# The mean nearest-neighbour distance and maximum atomic spin moment of crystals of space group Pmm2

The table below gives the mean nearest-neighbour distance and maximum atomic spin moment of 10 crystals of space group Pmm2, calculated with PBEsol in VASP 6.6.1.

| crystal | mean nearest-neighbour distance (Å) | max. spin moment of an atom (μB) |
|---|---|---|
| MnFe2Pd4Pt5 | 2.70 | 3.7 |
| MnFeCo2Pd4 | 2.55 | 3.7 |
| MnCoNi5Pd | 2.48 | 3.0 |
| Fe2Ni3Pt3 | 2.50 | 3.0 |
| Fe3Co4Pd4Pt | 2.58 | 3.0 |
| Fe2CoNi3Pt2 | 2.49 | 2.9 |
| Co6NiPd | 2.44 | 1.7 |
| Ni6PdPt | 2.49 | 0.7 |
| Ti3TaN4 | 2.15 | 0.4 |
| Ti2TaAl3Co6 | 2.47 | 0.2 |

The largest mean nearest-neighbour distance in the table belongs to MnFe2Pd4Pt5, at 2.70 Å, and the smallest to Ti3TaN4, at 2.15 Å. There is a general tendency for a larger maximum atomic spin moment to be accompanied by a larger mean nearest-neighbour distance. Compare MnCoNi5Pd with Fe2CoNi3Pt2: the maximum atomic spin moment is 3.0 μB for MnCoNi5Pd and 2.9 μB for Fe2CoNi3Pt2, so larger for MnCoNi5Pd, whereas the mean nearest-neighbour distance of MnCoNi5Pd, 2.48 Å, is smaller than that of Fe2CoNi3Pt2, 2.49 Å.